The following values of gap between filled and empty levels and defect formation energy were computed for 21 point defects in crystals that contain magnesium. All calculations were performed with PBEsol in the unnamed code.

\begin{tabular}{lrrrr}
\hline
crystal & crystal structure & defect & gap between filled and empty levels (eV) & defect formation energy (eV) \\
\hline
Mg6NiO8 & Fm-3m & Mg interstitial, cell of 31 atoms & 0.14 & -3.763 \\
MgZnSiO4 & Imma & O vacancy (next to 1 Mg, 2 Si and 1 Zn), cell of 27 atoms & 2.09 & 5.707 \\
MgSnO2 & P2\_1/m & Sn interstitial, cell of 33 atoms & 0.22 & 2.351 \\
Mg3Zn3SeS5 & P3m1 & Se vacancy, cell of 47 atoms & 1.48 & 3.546 \\
MgGeN2 & Pna2\_1 & Ge interstitial, cell of 33 atoms & 0.67 & 6.753 \\
Mg2Zn3CdO6 & R3 & Mg interstitial, cell of 25 atoms & 0.00 & 0.781 \\
MgZn2CdS4 & P3m1 & S interstitial, +1.5\% biaxial strain in the (0001) plane, cell of 33 atoms & 1.13 & 1.495 \\
MgGaInO4 & R3m & Mg vacancy, cell of 27 atoms & 0.00 & 9.180 \\
MgO & wurtzite & Mg interstitial, cell of 37 atoms & 0.00 & 9.880 \\
MgTa2O6 & Pmn2\_1 & Mg interstitial, cell of 37 atoms & 0.00 & -0.607 \\
MgZnCd2S4 & P3m1 & S vacancy (next to 1 Mg and 3 Zn), cell of 31 atoms & 1.13 & 3.882 \\
Ba3MgTaNbO9 & P3m1 & Ba vacancy (site 1 of 3), cell of 29 atoms & 0.00 & 9.333 \\
MgZn3Se2S2 & P3m1 & Zn-on-Mg antisite, cell of 32 atoms & 1.43 & 1.201 \\
MgCdTe2 & R3m & Te vacancy (next to 1 Cd and 3 Mg), cell of 27 atoms & 1.57 & 2.993 \\
Mg4ZrHfO8 & C2/m & Hf-on-Mg antisite (4-fold site), cell of 28 atoms & 0.00 & 1.988 \\
MgTiO3 & – & Mg-on-Ti antisite, sheet, cell of 30 atoms & 0.11 & 6.878 \\
Mg3Cd3Te2S4 & Pm & Cd-on-Mg antisite (site 1 of 3), cell of 48 atoms & 0.91 & 1.336 \\
MgZn5Te3Se3 & P3m1 & Se interstitial, cell of 37 atoms & 0.57 & 0.756 \\
Mg3ZnO4 & Pm-3m & Zn-on-Mg antisite, cell of 32 atoms & 2.12 & 2.817 \\
MgGaInTe4 & I-4 & In-on-Ga antisite, cell of 35 atoms & 1.19 & 0.060 \\
MgAg2GeTe4 & I-42m & Mg-on-Ag antisite, cell of 32 atoms & 0.00 & -1.121 \\
\hline
\end{tabular}

The gap between filled and empty levels and the defect formation energy appear to vary independently of each other in this set. Of the crystals listed, the Mg interstitial in MgO has the highest defect formation energy (9.880 eV), while the Mg interstitial in Mg6NiO8 has the lowest defect formation energy (-3.763 eV). The defect energies are for neutral defects, with atoms exchanged with the pure elements.